The table below lists the maximum gap near the Fermi level, outward shift of the neighbours and maximum shift of a host atom of 9 point defects in crystals that contain oxygen, calculated with LDA in SIESTA 5.4.2.

```
crystal,crystal structure,defect,max. gap near the Fermi level (eV),mean outward shift of neighbours (Å),max. shift of a host atom (Å)
SrBi2O6,P-31m,"O vacancy, cell of 26 atoms",0.6,0.037,0.4
TiO2,P6_222,"O vacancy, cell of 26 atoms",2.7,-0.198,0.4
MgZn2O3,Cmc2_1,"O vacancy (site 3 of 3), cell of 23 atoms",2.0,-0.199,0.2
K2SnO3,Pnma,"O vacancy (next to 1 Sn), cell of 23 atoms",1.8,-0.232,0.2
WO3,P4/nmm,"O vacancy (next to 2 W), −0.8% biaxial strain in the (001) plane, cell of 31 atoms",0.8,0.129,0.2
Ba3Zr2O7,I4/mmm,"O vacancy (site 1 of 3), cell of 23 atoms",2.4,0.001,0.1
WMoO4,P-6m2,"Mo vacancy, cell of 23 atoms",0.3,0.091,0.1
SnO2,P4_2/mnm,"Sn vacancy, cell of 23 atoms",0.9,0.042,0.1
HfSnO4,Cmmm,"Sn-on-Hf antisite, cell of 24 atoms",2.0,0.016,0.0
```

The largest maximum gap near the Fermi level belongs to the O vacancy in TiO2 (2.7 eV), the smallest to the Mo vacancy in WMoO4 (0.3 eV). There is a general tendency for the outward shift of the neighbours to be smaller when the maximum gap near the Fermi level is larger. The tendency does not hold for the O vacancy in Ba3Zr2O7 and the O vacancy in K2SnO3: the O vacancy in Ba3Zr2O7 has the larger maximum gap near the Fermi level of the two, 2.4 eV against 1.8 eV, but its outward shift of the neighbours, 0.001 Å, is larger than that of the O vacancy in K2SnO3, -0.232 Å.